# Computed electron affinity, ionisation energy and minimum direct gap for films with (110) faces

All electron affinity, ionisation energy and minimum direct gap values for the 10 films with (110) faces below were calculated in Quantum ESPRESSO at the PBEsol level.

```
crystal         crystal structure                    film  electron affinity (eV)  ionisation energy (eV)  minimum direct gap (eV)
AlN(110)                rock salt                   7.2 Å                     3.8                    4.53                    0.748
SrTe(110)               rock salt                   7.0 Å                     2.8                    3.79                    0.959
ScN(110)                rock salt                   6.3 Å                     2.6                    3.48                    1.055
ScAl2InN4(110)               Imma                   6.5 Å                     3.1                    4.34                    1.281
Mg4ZnO5(110)                 C2/m                   5.6 Å                     3.3                    4.82                    1.574
GaP(110)              zinc blende                  21.1 Å                     4.3                    5.29                    1.582
Si(110)                      C2/m        10.2 Å, H-capped                     3.5                    4.85                    1.653
ZnSe(110)             zinc blende                  12.0 Å                     4.0                    5.67                    1.701
LiAgCl2(110)                    –  7 Å, Ag at the surface                     4.1                    6.07                    2.303
TiO2(110)                       –   8 Å, O at the surface                     4.4                    6.96                    2.584
```

In general, a larger electron affinity goes along with a higher ionisation energy in this set. AlN(110) and Mg4ZnO5(110) go against this: AlN(110) has the larger electron affinity of the two (3.8 eV against 3.3 eV), yet its ionisation energy is lower (4.53 eV against 4.82 eV). Of all the crystals in the table, TiO2(110) shows the highest ionisation energy (6.96 eV) and ScN(110) the lowest (3.48 eV).